## Outward shift of the neighbours and maximum shift of a host atom across point defects in crystals that contain oxygen

This entry collects outward shift of the neighbours and maximum shift of a host atom of 12 point defects in crystals that contain oxygen. We calculated everything with MACE-MPA-0, using MACE 0.3.16.

| crystal | crystal structure | defect | mean outward shift of neighbours (Å) | max. shift of a host atom (Å) |
|---|---|---|---|---|
| ZrHf3O8 | P-42m | Hf vacancy (site 2 of 2), cell of 23 atoms | 0.304 | 0.323 |
| Sr2Co2O5 | P4/mmm | Co vacancy (14-fold site), cell of 35 atoms | 0.175 | 0.175 |
| Na6MgO4 | P6_3mc | O vacancy (6-fold site), cell of 43 atoms | 0.159 | 0.435 |
| ZrTiO4 | I-4m2 | Zr-on-Ti antisite, −1% biaxial strain in the (001) plane, cell of 30 atoms | 0.106 | 0.225 |
| MgAl2O4 | spinel | Mg vacancy, cell of 27 atoms | 0.103 | 0.121 |
| Sr2VGaO6 | Fm-3m | Ga vacancy, cell of 39 atoms | 0.096 | 0.144 |
| GeO2 | P4_2/mnm | O vacancy, cell of 23 atoms | 0.053 | 0.194 |
| ReW2O9 | Cmmm | O vacancy (site 4 of 4), cell of 23 atoms | 0.030 | 0.190 |
| Mg5ZnO6 | Cm | O vacancy (site 5 of 6), cell of 35 atoms | 0.003 | 0.042 |
| Mg3ZnO4 | Cmmm | O vacancy (next to 4 Mg and 2 Zn), cell of 31 atoms | −0.052 | 0.342 |
| YPO4 | I4_1/amd | O vacancy, cell of 35 atoms | −0.182 | 0.191 |
| Ga2CdO4 | spinel | Ga-on-Cd antisite, cell of 28 atoms | −0.212 | 0.215 |

We see no clear connection between maximum shift of a host atom and outward shift of the neighbours for these crystals. The maximum shift of a host atom of the O vacancy in Na6MgO4 is largest in the table at 0.435 Å, while that of the O vacancy in Mg5ZnO6 is smallest at 0.042 Å.